## Results for crystals that contain gallium: band gap and mean nearest-neighbour distance

Listed below are the band gap and mean nearest-neighbour distance of 10 crystals that contain gallium. The numbers come from calculations with PBE as the method and Quantum ESPRESSO 7.5 as the code. No calculation enters the mean atomic mass, which follows from the composition given by each formula.

| crystal | band gap (eV) | mean atomic mass (u) | mean nearest-neighbour distance (Å) |
|---|---|---|---|
| Ga5Sb3As2 (R3m) | 0.0 | 86 | 2.5779 |
| Ga2MoO6 (P4_2/mnm) | 0.6 | 37 | 1.9362 |
| GaHgO2 (Cmmm) | 0.3 | 76 | 1.9957 |
| GaBO3 (R-3c) | 3.8 | 26 | 1.5123 |
| ScGa5N6 (P3m1) | 1.9 | 40 | 1.9836 |
| Ga4B3P7 (Cm) | 0.6 | 38 | 2.1132 |
| Sc2AlGa (Cmmm) | 0.0 | 47 | 2.9492 |
| K4LiGaF8 (C2/m) | 4.7 | 28 | 2.1691 |
| GaCo (CsCl type) | 0.0 | 64 | 2.4968 |
| AlGa2InSb4 (R3m) | 0.0 | 96 | 2.7122 |

In the mean nearest-neighbour distance column, the top value is found for Sc2AlGa and the bottom value for GaBO3, 2.9492 Å and 1.5123 Å respectively. In most pairs of crystals, the one with the larger mean nearest-neighbour distance has the smaller band gap. The tendency does not hold for K4LiGaF8 compared with Ga2MoO6. With 2.1691 Å its mean nearest-neighbour distance is larger than the 1.9362 Å of Ga2MoO6, while its band gap of 4.7 eV is larger than 0.6 eV.